Calculated formation energy and density of states near the Fermi level of crystals that contain ruthenium

The values in the table below are the formation energy and density of states near the Fermi level of 12 crystals that contain ruthenium, calculated with PBEsol using Quantum ESPRESSO. Unlike the other columns, the mean atomic mass was not calculated but simply taken from the formula.

```
crystal      structure  mean atomic mass (u)  formation energy (eV/atom)  DOS within 0.2 eV of the Fermi level (states/eV per atom)
Ru2B3         P6_3/mmc                 46.91                     −0.3745                                                       0.20
CrAlRu2        Heusler                 70.28                     −0.3089                                                       0.80
Al5Ni2IrRu        Pmm2                 60.62                     −0.2203                                                       0.73
RuMo2N3          P-6m2                 55.83                     −0.1997                                                       0.53
Sc3Al3Ga2Ru      P-62m                 50.70                     −0.6762                                                       0.54
ZrRuWN3            P-6                 69.69                     −0.3683                                                       0.70
ScRuBi2O6       P4/mmm                 66.00                     −1.5038                                                       0.36
Ba2TaRuO6        Fm-3m                 65.27                     −2.5689                                                       0.35
KScRu2O6        P4/mmm                 38.22                     −1.5467                                                       0.58
IrRuSiGe          P4mm                 98.50                     −0.3660                                                       0.47
Ni3Ru5            Pmm2                 85.18                      0.1349                                                       1.21
AlAg2Ru2As        P4mm                 86.63                      0.0402                                                       0.92
```

- Of all the crystals in the table, Ni3Ru5 has the highest density of states near the Fermi level, at 1.21 states/eV per atom, while Ru2B3 has the lowest, at 0.20 states/eV per atom.
- The formation energy follows the density of states near the Fermi level fairly well, in the sense that crystals whose density of states near the Fermi level is higher mostly have a higher formation energy too.
- Not every pair fits, though. ZrRuWN3 has a density of states near the Fermi level of 0.70 states/eV per atom and RuMo2N3 one of 0.53 states/eV per atom, so ZrRuWN3 is the one with the higher density of states near the Fermi level, and still its formation energy of −0.3683 eV/atom is lower than the −0.1997 eV/atom of RuMo2N3.
- The mean density of states near the Fermi level is 0.43 states/eV per atom for the 3 crystals that contain oxygen and 0.68 states/eV per atom for all the others.